**Band gap, electron affinity and ionisation energy of films with (11-20) faces**

Using PySCF 2.15.1 with PBE, the band gap, electron affinity and ionisation energy were calculated for 15 films with (11-20) faces. The table below shows what came out. The atomic positions and cell shapes come from an earlier relaxation with PBEsol.

| crystal | crystal structure | film | band gap (eV) | electron affinity (eV) | ionisation energy (eV) |
|---|---|---|---|---|---|
| Cs2BrCl(11-20) | R-3m | 10.0 Å | 4.0 | 1.29 | 5.263 |
| Al2CO(11-20) | P-6m2 | 3.5 Å | 2.5 | 2.96 | 5.406 |
| ZnCdHgSe3(11-20) | P3m1 | 4.2 Å | 1.8 | 3.86 | 5.665 |
| CdS(11-20) | wurtzite | 12.4 Å | 1.7 | 4.26 | 5.992 |
| Cd2TeS(11-20) | P3m1 | 8.7 Å | 1.6 | 3.90 | 5.545 |
| In3As2P(11-20) | P3m1 | 4.3 Å | 1.6 | 3.46 | 5.100 |
| CdHgS2(11-20) | – | 8 Å, S at the surface | 1.5 | 4.33 | 5.806 |
| SnPbSe2(11-20) | R-3m | 4.3 Å | 1.2 | 3.38 | 4.598 |
| Cd2PCl(11-20) | P3m1 | 8.6 Å | 1.0 | 4.33 | 5.312 |
| In5As4P(11-20) | R3m | 8.6 Å | 1.0 | 3.89 | 4.868 |
| SnPbTeSe(11-20) | R3m | 8.7 Å | 0.8 | 3.85 | 4.627 |
| GeSnTeSe(11-20) | R3m | 8.4 Å | 0.6 | 3.98 | 4.620 |
| GeTe(11-20) | R3m | 4.2 Å | 0.5 | 3.95 | 4.409 |
| SnPbTeS(11-20) | R3m | 6.5 Å | 0.3 | 3.82 | 4.163 |
| SnGeSiC(11-20) | P3m1 | 7.4 Å | 0.3 | 4.31 | 4.640 |

It is instructive to compare Cs2BrCl(11-20) with Cd2PCl(11-20). Their ionisation energy is almost the same (5.263 eV and 5.312 eV), yet the band gap is 4.0 eV for Cs2BrCl(11-20) and 1.0 eV for Cd2PCl(11-20). There is a tendency in the table: where the ionisation energy is higher, the band gap is usually larger as well. It is a tendency, not a strict law, so some crystals may not follow it. We can see an exception when we compare CdHgS2(11-20) with Cs2BrCl(11-20). CdHgS2(11-20) has the higher ionisation energy (5.806 eV against 5.263 eV), and yet its band gap of 1.5 eV is smaller than the 4.0 eV of Cs2BrCl(11-20). We find another exception in SnGeSiC(11-20) and SnPbSe2(11-20). Although the ionisation energy is higher for SnGeSiC(11-20) (4.640 eV) than for SnPbSe2(11-20) (4.598 eV), the band gap of SnGeSiC(11-20), 0.3 eV, is smaller than that of SnPbSe2(11-20), which is 1.2 eV. We can split the table into two groups. The 3 crystals that contain germanium have an average band gap of 0.5 eV, and the other crystals average 1.6 eV.